Calculated minimum direct gaps for crystals of two elements

For this table I ran VASP with r2SCAN on 14 crystals of two elements and took their minimum direct gaps from the output. All structures had been relaxed with PBE first, and I used them as they were. The mean atomic mass I list is simply worked out from the formula of each crystal.

| crystal | structure | mean atomic mass (u) | minimum direct gap (eV) |
|---|---|---|---|
| CaF2 | fluorite | 26.02 | 7.98 |
| CaF2 | P4/mmm | 26.02 | 6.41 |
| SiO2 | P6_222 | 20.03 | 6.33 |
| SiO2 | C2/c | 20.03 | 6.21 |
| Al2O3 | R3m | 20.39 | 4.83 |
| MgS | rock salt | 28.18 | 4.52 |
| ZrO2 | Pbca | 41.07 | 4.29 |
| ZrO2 | P2_1/c | 41.07 | 4.17 |
| ZrO2 | P4_2/mnm | 41.07 | 4.05 |
| MgTe | P6_3mc | 75.95 | 3.02 |
| GaP | R-3m | 50.35 | 1.50 |
| Ga6Se7 | P2_1/m | 74.70 | 1.04 |
| SnSe2 | Fd-3m | 92.22 | 0.75 |
| CdTe | P6_422 | 120.00 | 0.55 |

The spread in minimum direct gap is set by CaF2 (fluorite), at 7.98 eV, and CdTe, at 0.55 eV. Where the minimum direct gap is larger, the mean atomic mass is mostly lower. Compare CaF2 (fluorite) with SiO2 (C2/c). The minimum direct gap of CaF2 (fluorite) is 7.98 eV, that of SiO2 (C2/c) 6.21 eV, but the mean atomic mass of CaF2 (fluorite), 26.02 u, is higher than that of SiO2 (C2/c), 20.03 u.